**Summary of Poisson's ratio, bulk modulus and longitudinal speed of sound for crystals of space group P3m1**

We calculated the Poisson's ratio, bulk modulus and longitudinal speed of sound of 16 crystals of space group P3m1 with PET-OMat-S, using UPET 0.3.1, and the results are given below. Unlike the other columns, the mean atomic mass was fixed by the formula alone.

```
crystal,mean atomic mass (u),Poisson's ratio,bulk modulus (GPa),longitudinal speed of sound (km/s)
ZrHfTi4N6,45.44,0.2592,254.5,7.87
AlMoN2,37.74,0.3454,210.5,7.45
HfTi2W3N6,75.82,0.2502,309.5,6.76
CoNiPd,74.68,0.3055,181.7,5.42
NiCuRh,75.05,0.3017,182.1,5.42
Zn6Se5S,68.27,0.2913,56.6,4.36
In2AsP,83.88,0.2738,51.8,4.22
CdCuS2,60.02,0.3925,61.9,4.18
GeSn2C,80.52,0.3039,63.3,4.12
Zn4Hg2SeS5,75.16,0.3295,58.3,4.02
Al4In4Sb5As3,87.55,0.2904,46.2,4.01
ZnCrSe2,68.83,0.4041,54.4,3.82
CuPd2Sn,98.77,0.4100,104.0,3.68
Cd7HgSe8,101.20,0.3423,44.4,3.42
InPdSn,113.32,0.3431,63.9,3.33
Hg3TeS2,132.25,0.3622,40.8,2.81
```

The bulk modulus ranged from 40.8 GPa for Hg3TeS2 to 309.5 GPa for HfTi2W3N6. As a tendency, crystals with a higher longitudinal speed of sound also showed a higher bulk modulus. One exception was In2AsP: its longitudinal speed of sound was higher than that of CuPd2Sn (4.22 km/s against 3.68 km/s), yet its bulk modulus was lower (51.8 GPa against 104.0 GPa). Zn6Se5S and InPdSn likewise departed from the tendency. With 4.36 km/s, Zn6Se5S had a higher longitudinal speed of sound than InPdSn, which had 3.33 km/s, but the bulk modulus of Zn6Se5S (56.6 GPa) was lower than that of InPdSn (63.9 GPa). Taken as a group, the 3 crystals that contain nitrogen averaged 258.2 GPa in bulk modulus, the remaining ones 77.6 GPa.